## Notes on density, band gap, effective hole mass and effective electron mass of crystals that contain magnesium

This table holds the density, band gap, effective hole mass and effective electron mass of 17 crystals that contain magnesium, calculated with HSE06 in the unnamed plane-wave code.

<table>
<tr><th>crystal</th><th>density (g/cm³)</th><th>band gap (eV)</th><th>hole mass (mₑ)</th><th>electron mass (mₑ)</th></tr>
<tr><td>Mg3ZnC4N8 (R-3m)</td><td>2.849</td><td>3.905</td><td>0.902</td><td>0.602</td></tr>
<tr><td>Mg3BeC2 (Pn-3m)</td><td>2.508</td><td>1.394</td><td>0.375</td><td>0.257</td></tr>
<tr><td>MgGaInS4 (R3m)</td><td>3.711</td><td>1.749</td><td>1.151</td><td>0.208</td></tr>
<tr><td>MgSnAsP (R3m)</td><td>3.910</td><td>0.439</td><td>0.202</td><td>0.066</td></tr>
<tr><td>MgCdS2 (P3m1)</td><td>3.461</td><td>3.017</td><td>0.576</td><td>0.220</td></tr>
<tr><td>MgZn3C4N8 (R-3m)</td><td>3.657</td><td>3.397</td><td>0.682</td><td>0.590</td></tr>
<tr><td>MgBePb2As4 (I-4)</td><td>5.976</td><td>0.378</td><td>0.091</td><td>0.043</td></tr>
<tr><td>MgHgTe2 (I-42d)</td><td>5.773</td><td>1.576</td><td>0.268</td><td>0.123</td></tr>
<tr><td>MgCN2 (R-3m)</td><td>2.448</td><td>5.152</td><td>1.116</td><td>0.862</td></tr>
<tr><td>MgWN2 (P6_3/mmc)</td><td>10.229</td><td>1.556</td><td>0.354</td><td>0.418</td></tr>
<tr><td>MgGaInTe4 (I-4)</td><td>5.011</td><td>2.143</td><td>0.306</td><td>0.171</td></tr>
<tr><td>MgBeC (half-Heusler)</td><td>2.549</td><td>1.664</td><td>0.399</td><td>0.278</td></tr>
<tr><td>MgBeSi2As4 (I-4)</td><td>3.825</td><td>1.783</td><td>0.265</td><td>0.358</td></tr>
<tr><td>MgHgTe2 (P3m1)</td><td>5.763</td><td>1.001</td><td>0.212</td><td>0.083</td></tr>
<tr><td>MgCu2SiSe2S2 (Fmm2)</td><td>4.068</td><td>2.402</td><td>0.559</td><td>0.226</td></tr>
<tr><td>Ba4MgO5 (I4/m)</td><td>5.799</td><td>3.615</td><td>0.949</td><td>0.652</td></tr>
<tr><td>CaMgGaAgSe4 (I-4)</td><td>4.153</td><td>2.409</td><td>1.927</td><td>0.196</td></tr>
</table>

On the whole, the band gap is larger where the effective hole mass is larger. I note MgGaInS4 against MgCdS2 as an exception: the effective hole mass is 1.151 mₑ vs. 0.576 mₑ, so the effective hole mass of MgGaInS4 is larger, while its band gap, 1.749 eV, is smaller than the 3.017 eV I get for MgCdS2. Mean band gap: 3.502 eV for the 4 crystals that contain nitrogen, 1.813 eV for the others. These calculations do not tell me whether all of these crystals can be made. Some of them exist only on paper.